### Properties of point defects in crystals that contain oxygen: maximum atomic spin moment and gap between filled and empty levels

This table collects calculated maximum atomic spin moment and gap between filled and empty levels for 8 point defects in crystals that contain oxygen. All values come from r2SCAN calculations carried out in the unnamed plane-wave code.

```
crystal,crystal structure,defect,max. spin moment of an atom (μB),gap between filled and empty levels (eV)
Na2TaNbO6,R3,"Nb vacancy, cell of 39 atoms",0.8,0.53
Li2CuWMoO8,P1,"Li vacancy (site 1 of 2), cell of 25 atoms",0.7,0.02
ScAl2InO6,R3,"Al vacancy (site 2 of 2), cell of 39 atoms",0.5,0.46
Ba3V2O8,R-3m,3.12% P,0.4,0.95
BeO,wurtzite,4.17% P,0.3,0.00
ScVO4,I4_1/a,10% Pb,0.1,0.00
MgO2,Pa-3,"Li-doped, cell of 48 atoms",0.1,0.00
SiSn6O8,F-43m,"Bi-doped, cell of 60 atoms",0.0,0.00
```

Crystals with a larger maximum atomic spin moment tend to have a larger gap between filled and empty levels as well, although the relation is not strict. One exception is the Li vacancy in Li2CuWMoO8: its maximum atomic spin moment of 0.7 μB is larger than the 0.4 μB of Ba3V2O8 with 3.12% P, but its gap between filled and empty levels, 0.02 eV, is smaller than that of Ba3V2O8 with 3.12% P, 0.95 eV. The maximum atomic spin moment ranges from 0.0 μB for Bi-doped SiSn6O8 to 0.8 μB for the Nb vacancy in Na2TaNbO6.